This table lists 6 crystals that contain nitrogen with their effective hole mass and band gap. All values were calculated with vdW-DF-cx in SIESTA. The geometries come from an earlier relaxation with r2SCAN.

```
crystal             hole mass (mₑ)  band gap (eV)
Ga3BP2N2 (P-4m2)              0.25           0.35
ScAlN2 (Cm)                   0.47           0.73
Sc3Al2InN6 (Cm)               0.60           1.23
La3Ti2N3O4 (I-4m2)            0.61           1.03
ScInN2 (Cm)                   0.70           1.42
Al2BN3 (P3m1)                 0.80           4.42
```

Of all entries, Al2BN3 has the largest band gap (4.42 eV) and Ga3BP2N2 the smallest (0.35 eV). Sorting by effective hole mass brings out a trend: the band gap is mostly larger where the effective hole mass is larger, even if not in every case. For La3Ti2N3O4 and Sc3Al2InN6 the tendency is reversed: effective hole mass 0.61 mₑ against 0.60 mₑ, band gap 1.03 eV against 1.23 eV, so La3Ti2N3O4 has the larger effective hole mass but the smaller band gap.